# Sheets that contain tellurium, interlayer binding energy, mean nearest-neighbour distance and layer spacing

Here you find 13 sheets that contain tellurium, each with its interlayer binding energy, mean nearest-neighbour distance and layer spacing. These numbers come from MACE-MPA-0+D3(BJ) calculations run in MACE.

```json
[
  {"crystal": "MoTeSe", "form": "turned 180°, Te over Mo", "binding energy of the two layers (J/m²)": 0.5350, "mean nearest-neighbour distance (Å)": 2.605, "layer spacing (Å)": 6.765},
  {"crystal": "Ga2TeSe", "form": "turned 180°, Te over a hollow", "binding energy of the two layers (J/m²)": 0.3474, "mean nearest-neighbour distance (Å)": 2.507, "layer spacing (Å)": 7.963},
  {"crystal": "HgPbTe2", "form": "parallel, Te over a hollow", "binding energy of the two layers (J/m²)": 0.4068, "mean nearest-neighbour distance (Å)": 2.900, "layer spacing (Å)": 7.990},
  {"crystal": "GaTe", "form": "parallel, Te over a hollow", "binding energy of the two layers (J/m²)": 0.2948, "mean nearest-neighbour distance (Å)": 2.557, "layer spacing (Å)": 8.061},
  {"crystal": "GaInTeSe", "form": "turned 180°, Te over Se", "binding energy of the two layers (J/m²)": 0.1874, "mean nearest-neighbour distance (Å)": 2.640, "layer spacing (Å)": 9.251},
  {"crystal": "InSbTe2Se", "form": "parallel, Te over In", "binding energy of the two layers (J/m²)": 0.4128, "mean nearest-neighbour distance (Å)": 2.922, "layer spacing (Å)": 9.827},
  {"crystal": "BiSbTeSe2", "form": "parallel, Se over Bi", "binding energy of the two layers (J/m²)": 0.3598, "mean nearest-neighbour distance (Å)": 2.904, "layer spacing (Å)": 9.907},
  {"crystal": "BiSbTe3", "form": "turned 180°, Te over Bi", "binding energy of the two layers (J/m²)": 0.4794, "mean nearest-neighbour distance (Å)": 3.056, "layer spacing (Å)": 10.265},
  {"crystal": "Sb2Te3", "form": "parallel, Te over Sb", "binding energy of the two layers (J/m²)": 0.4555, "mean nearest-neighbour distance (Å)": 3.023, "layer spacing (Å)": 10.277},
  {"crystal": "Bi2Te2Se", "form": "parallel, Te over Bi", "binding energy of the two layers (J/m²)": 0.4134, "mean nearest-neighbour distance (Å)": 3.052, "layer spacing (Å)": 10.297},
  {"crystal": "Bi2Te3", "form": "turned 180°, Te over a deeper Te", "binding energy of the two layers (J/m²)": 0.4636, "mean nearest-neighbour distance (Å)": 3.096, "layer spacing (Å)": 10.371},
  {"crystal": "BiSbTe2S", "form": "turned 180°, Te over Te", "binding energy of the two layers (J/m²)": 0.2460, "mean nearest-neighbour distance (Å)": 2.969, "layer spacing (Å)": 10.760},
  {"crystal": "Sb2Te2Se", "form": "parallel, Te over Se", "binding energy of the two layers (J/m²)": 0.2680, "mean nearest-neighbour distance (Å)": 2.948, "layer spacing (Å)": 10.834}
]
```

On the whole, a larger mean nearest-neighbour distance tends to come with a larger layer spacing. This does not hold for BiSbTe3 and Sb2Te2Se. The mean nearest-neighbour distance of BiSbTe3 is larger (3.056 Å against 2.948 Å), but its layer spacing of 10.265 Å is smaller than the 10.834 Å of Sb2Te2Se. Compare Bi2Te2Se with BiSbTe2S as well: with 3.052 Å against 2.969 Å, Bi2Te2Se has the larger mean nearest-neighbour distance, but with 10.297 Å against 10.760 Å, its layer spacing is smaller.